Here we have calculated the defect formation energy, outward shift of the neighbours and maximum shift of a host atom for 10 point defects in crystals that contain tellurium, using r2SCAN+rVV10 as the method and the unnamed code as the program, and collected the results in a table.

| crystal | crystal structure | defect | defect formation energy (eV) | mean outward shift of neighbours (Å) | max. shift of a host atom (Å) |
|---|---|---|---|---|---|
| Zn3Te2Se | I-4m2 | Te-on-Se antisite, cell of 30 atoms | 0.5 | 0.140 | 0.14 |
| WMoTe2Se2 | P3m1 | Se-on-W antisite (next to 6 Se), cell of 48 atoms | 4.2 | 0.109 | 0.17 |
| Ge4SnTe4Se | R3m | Ge vacancy (site 4 of 4), cell of 29 atoms | 0.3 | 0.051 | 0.19 |
| MgPbTeSe | R3m | Te-on-Pb antisite, cell of 28 atoms | 2.2 | 0.045 | 0.44 |
| Ge4Sb2Te7 | R-3m | Te-on-Sb antisite, cell of 52 atoms | 1.1 | 0.035 | 0.13 |
| GeSb4Te7 | P-3m1 | Te-on-Sb antisite (site 2 of 2), cell of 36 atoms | 1.1 | 0.025 | 0.05 |
| WMo3Te6Se2 | P3m1 | Se-on-Te antisite (site 5 of 6), cell of 36 atoms | -0.8 | -0.073 | 0.07 |
| InGe2SbTe5 | P3m1 | Ge vacancy (site 2 of 2), cell of 35 atoms | 0.6 | -0.096 | 0.20 |
| ScGeSbTe4 | R3m | Sc-on-Sb antisite, cell of 28 atoms | -3.2 | -0.134 | 0.23 |
| CuAgHgSnTe4 | I-4 | Sn vacancy, cell of 31 atoms | 2.2 | -0.361 | 0.41 |

Sorting the table by defect formation energy leaves the values of outward shift of the neighbours in no recognisable order, so the two appear unrelated in this set. Among the crystals listed, 5 contain germanium. Their defect formation energy averages 0.0 eV, compared with 1.7 eV for the others.

The defects considered are neutral, and each energy is given for atoms that are exchanged with the pure elements.